### Reading a table of crystals of three elements: volume per atom and density

The volume per atom and density of 10 crystals of three elements appear in the table that follows. They come from calculations with PBE, carried out in GPAW. The mean atomic mass is not a result of the calculations. It follows directly from the chemical formula.

```
crystal                    volume per atom (Å³)  mean atomic mass (u)  density (g/cm³)
SrCaF4 (P4/mmm)                           15.37                  33.9              3.7
HfSi4C5 (Imm2)                            11.57                  35.1              5.0
ZnAgH3 (cubic perovskite)                  9.82                  35.3              6.0
ZrSiC2 (P3m1)                             13.47                  35.8              4.4
Co3NiSi8 (Cmmm)                           12.98                  38.3              4.9
CaRh2P2 (I4/mmm)                          16.06                  61.6              6.4
Cu3GeTe (Pmmm)                            19.66                  78.2              6.6
TaAlW (P-6m2)                             17.03                 130.6             12.7
Ag2HgI4 (I-4)                             40.28                 132.0              5.4
CuAu2Sn3 (P-3m1)                          22.27                 135.6             10.1
```

Crystals with a higher mean atomic mass tend, on the whole, to have a larger volume per atom as well. Compare ZnAgH3 with SrCaF4. The mean atomic mass of ZnAgH3 is higher (35.3 u against 33.9 u), while its volume per atom is smaller (9.82 Å³ against 15.37 Å³).